The table below lists electron affinity, ionisation energy and band gap for 18 films with (110) faces, calculated with PBE+D3(BJ) in VASP 6.6.1. The input structures are PBEsol-relaxed.

```
crystal,crystal structure,film,electron affinity (eV),ionisation energy (eV),band gap (eV)
LaH3(110),Fm-3m,11.7 Å,1.787,2.46,0.7
C(110),diamond,"3.8 Å, H-capped",1.113,3.84,2.7
Cu5I2Cl3(110),–,"9 Å, I at the surface",3.700,4.57,0.9
GeSn(110),zinc blende,"6.5 Å, H-capped",3.635,4.60,1.0
GaAs(110),zinc blende,16.0 Å,4.014,4.87,0.9
InAs(110),zinc blende,8.6 Å,4.004,4.88,0.9
TlCuSe2(110),I-42d,8.3 Å,4.682,4.88,0.2
CsI(110),CsCl type,6.4 Å,1.472,4.99,3.5
ZnTe(110),zinc blende,19.3 Å,3.498,5.09,1.6
InP(110),zinc blende,12.5 Å,4.034,5.18,1.1
SiC(110),zinc blende,"4.6 Å, H-capped",2.551,5.25,2.7
KF(110),rock salt,5.6 Å,1.066,5.44,4.4
BP(110),zinc blende,19.2 Å,5.106,5.46,0.4
CdSe(110),zinc blende,8.6 Å,4.253,5.68,1.4
Na3Ag2I5(110),–,"11 Å, Ag at the surface",4.406,6.22,1.8
Na2BrCl(110),P4/mmm,8.7 Å,1.870,6.53,4.7
GeO2(110),C222_1,13.2 Å,6.284,6.98,0.7
SiO2(110),I-42d,5.3 Å,3.281,7.44,4.2
```

- Sorting by electron affinity roughly reverses the order by band gap, with a larger electron affinity usually meaning a smaller band gap.
- Na3Ag2I5(110) and LaH3(110) do not fit the tendency. The electron affinity of Na3Ag2I5(110) is larger (4.406 eV against 1.787 eV), while its band gap is larger (1.8 eV against 0.7 eV).
- Of all entries, Na2BrCl(110) has the largest band gap, at 4.7 eV. TlCuSe2(110) has the smallest, at 0.2 eV.